**A table of minimum direct gap, mean nearest-neighbour distance and density for crystals with the cubic perovskite structure that contain oxygen**

For 13 crystals with the cubic perovskite structure that contain oxygen, the table gives the minimum direct gap, mean nearest-neighbour distance and density. These are calculated values, obtained with WC in GPAW.

```
crystal,minimum direct gap (eV),mean nearest-neighbour distance (Å),density (g/cm³)
CaTiO3,2.338,2.084,3.96
GeSnO3,2.397,2.165,6.21
NaNbO3,2.389,2.132,4.46
CaSnO3,2.794,2.174,5.31
BaTiO3,1.886,2.156,6.13
BaSnO3,1.339,2.232,7.20
HfGeO3,1.828,2.205,7.35
RbNbO3,1.950,2.177,5.78
LaAlO3,3.537,2.047,6.57
KNbO3,2.172,2.155,4.74
LuGaO3,3.751,2.066,8.75
YGaO3,3.375,2.073,6.11
HfPbO3,2.349,2.233,10.27
```

The mean nearest-neighbour distance is largest for HfPbO3, with 2.233 Å, and smallest for LaAlO3, with 2.047 Å. The minimum direct gap and the mean nearest-neighbour distance tend to move in opposite directions, so a larger minimum direct gap usually comes with a smaller mean nearest-neighbour distance.

One exception is CaSnO3, with a minimum direct gap of 2.794 eV and a mean nearest-neighbour distance of 2.174 Å, compared with CaTiO3, with a minimum direct gap of 2.338 eV and a mean nearest-neighbour distance of 2.084 Å. Its minimum direct gap is larger, but its mean nearest-neighbour distance is larger. Along NaNbO3 2.132 Å, KNbO3 2.155 Å, RbNbO3 2.177 Å, where one element moves down its group and the rest stays the same, the mean nearest-neighbour distance goes up at every step.